A table of surface energy and mean nearest-neighbour distance for films that contain hafnium

Below are 6 films that contain hafnium. For each one the table gives the surface energy and mean nearest-neighbour distance, as calculated with PBE in Quantum ESPRESSO.

```
crystal          crystal structure   film  surface energy (J/m²)  mean nearest-neighbour distance (Å)
Li2HfN2(10-11)               P-3m1  7.5 Å                   1.98                                1.941
Zr2Hf2N3(11-20)                R3m  4.8 Å                   2.25                                2.107
ZrHf2MoC4(010)                C2/m  8.1 Å                   2.93                                2.151
Hf2TiCN2(010)                 Imm2  4.5 Å                   1.59                                2.162
HfNbCN(110)                 P4/mmm  9.0 Å                   1.44                                2.163
ZrHfC2(11-20)                 R-3m  9.9 Å                   3.40                                2.229
```

In this table, surface energy and mean nearest-neighbour distance show no clear relation to each other. The table spans mean nearest-neighbour distance values from 1.941 Å for Li2HfN2(10-11) up to 2.229 Å for ZrHfC2(11-20).